# Calculated basal-plane product of resistivity and mean free path and density of crystals of space group R-3m that contain silicon

For 13 crystals of space group R-3m that contain silicon, the basal-plane product of resistivity and mean free path and density were calculated with PBEsol in the unnamed code and are given in the table.

```
crystal,basal-plane product of resistivity and mean free path (×10⁻¹⁶ Ω m²),density (g/cm³)
SrSi2,43.5,3.28
CaSi2,38.9,2.44
ZrNiSi4,36.6,4.71
TiNiSi4,25.3,4.19
BaSi2,25.0,4.05
Y2Si,20.5,3.98
YSi2,13.2,3.94
TaNiSi4,12.9,6.66
TaSiGe2,12.5,8.76
TaSiC2,11.7,9.99
ZrMoSi2,11.1,5.96
TiTaSi2,11.1,7.28
TaSiB2,7.8,8.72
```

- Most crystals with a higher density show a smaller basal-plane product of resistivity and mean free path.
- ZrNiSi4 has a higher density than YSi2, 4.71 g/cm³ against 3.94 g/cm³. Its basal-plane product of resistivity and mean free path is nevertheless larger, 36.6 ×10⁻¹⁶ Ω m² against 13.2 ×10⁻¹⁶ Ω m².
- The mean density is 8.28 g/cm³ for the 5 crystals that contain tantalum and 4.07 g/cm³ for the others.